Here we compare 10 crystals of three elements by their volume per atom, formation energy and maximum atomic spin moment. The values are not measured but calculated, with PBE in VASP. Unlike the other columns, the mean atomic mass was not calculated but taken from the formula.

```
crystal    structure  volume per atom (Å³)  mean atomic mass (u)  formation energy (eV/atom)  max. spin moment of an atom (μB)
SrMnIn2       I4/mmm                  27.7                  93.0                       0.019                               3.8
Y3Mn6Al2       I-42m                  17.9                  59.1                      -0.075                               3.0
LaMn4Al8      I4/mmm                  15.7                  44.2                      -0.313                               2.1
Sc2Fe3Ru    P6_3/mmc                  14.6                  59.8                      -0.310                               1.7
Ti3Nb2Mn7      P-3m1                  13.5                  59.5                      -0.178                               0.7
Y2Cr17C3        R-3m                  12.5                  49.9                       0.008                               0.0
Ta2V3Ge     P6_3/mmc                  15.2                  97.9                      -0.250                               0.0
V3PC            Cmcm                  11.4                  39.2                      -0.713                               0.0
TiTa4Ni3      I4/mcm                  15.2                 118.5                      -0.157                               0.0
CoW2C2        P4/mbm                  10.2                  90.1                       0.538                               0.0
```

The 4 crystals that contain manganese have a mean maximum atomic spin moment of 2.4 μB, the others one of 0.3 μB. By and large, maximum atomic spin moment and volume per atom rise together in this table, with a larger maximum atomic spin moment usually meaning a larger volume per atom. The tendency has exceptions. One is Ti3Nb2Mn7, which has a larger maximum atomic spin moment than Ta2V3Ge (0.7 μB against 0.0 μB) but a volume per atom of 13.5 Å³, smaller than the 15.2 Å³ of Ta2V3Ge.

With PBE, volumes usually come out slightly too large, and densities correspondingly slightly too low.